Crystals that contain lead: elastic constant C13, density, elastic constant C11 and elastic constant C12

Here we collect 15 crystals that contain lead. For each one the table gives the elastic constant C13, density, elastic constant C11 and elastic constant C12, calculated with PBEsol using VASP.

```
crystal      structure  C13 (GPa)  density (g/cm³)  C11 (GPa)  C12 (GPa)
CdPbP2           P-4m2         47              6.0      90.34       33.7
SiPb         NiAs type         51              8.0      67.08       46.0
Pb3Te2S          P-3m1         38              8.2      85.37       25.2
Pb3Se2S          P-3m1         44              8.2      95.46       28.8
PbH2            rutile         29              7.5      31.79       32.1
CdPb2SeS2        P-3m1         51              7.6      93.34       50.3
BaPb2S3          P-3m1         44              6.4      90.43       29.8
CaPb2Sb2         P-3m1         28              7.0      47.25       44.1
LiAgPbN2         P-4m2         54              7.9     142.17       86.5
Pb3TeSe2         P-3m1         39              8.4      87.79       24.8
ZnPbS2            R-3m         59              6.9      99.57       65.7
BaPbH6            R-3m          7              5.5      66.90       16.6
Mg3Pb2As2O2     I4/mmm         39              6.8     137.66       65.4
SrHf2PbO6       P4/mmm         85              9.0     364.25       85.6
PbHCl           P4/nmm         36              7.3      83.32       41.3
```

Crystals with a higher elastic constant C11 tend to have a higher elastic constant C13 as well, though not in every case. Compare Mg3Pb2As2O2 with SiPb: Mg3Pb2As2O2 has a higher elastic constant C11 (137.66 GPa versus 67.08 GPa), and still its elastic constant C13 of 39 GPa is lower than the 51 GPa of SiPb. The highest elastic constant C13 in the table belongs to SrHf2PbO6 (85 GPa). The lowest elastic constant C13 belongs to BaPbH6 (7 GPa).